Computed defect formation energy and density of states near the Fermi level of hafnium vacancies

The defect formation energy and density of states near the Fermi level of 9 hafnium vacancies were determined by r2SCAN calculations in GPAW and are presented below.

```
crystal     crystal structure                                              defect  defect formation energy (eV)  DOS within 0.4 eV of the Fermi level (states/eV per atom)
Zr2Hf2TiN5               C2/m                        Hf vacancy, cell of 29 atoms                         2.015                                                      0.249
Hf4CN3                  Pm-3m          Hf vacancy (next to 6 N), cell of 31 atoms                         2.152                                                      0.208
HfTi2N3                 P-3m1                        Hf vacancy, cell of 23 atoms                         2.268                                                      0.337
Hf2TiCN2                 P3m1          Hf vacancy (next to 6 N), cell of 23 atoms                         2.889                                                      0.186
HfTaSi2                P4/mmm                        Hf vacancy, cell of 31 atoms                         3.002                                                      0.479
HfTi2CN2                P-3m1                        Hf vacancy, cell of 23 atoms                         3.161                                                      0.211
Hf4C3N                  Pm-3m  Hf vacancy (next to 4 C and 2 N), cell of 31 atoms                         6.742                                                      0.164
HfTiC2                   R-3m                        Hf vacancy, cell of 27 atoms                         9.203                                                      0.268
HfC                 rock salt                        Hf vacancy, cell of 31 atoms                         9.533                                                      0.232
```

Within this table, no clear relation between the density of states near the Fermi level and the defect formation energy is apparent. Separating the 6 crystals that contain nitrogen from the rest gives mean defect formation energy values of 3.204 eV and 7.246 eV, respectively. The defect formation energy ranges from 2.015 eV for the Hf vacancy in Zr2Hf2TiN5 to 9.533 eV for the Hf vacancy in HfC.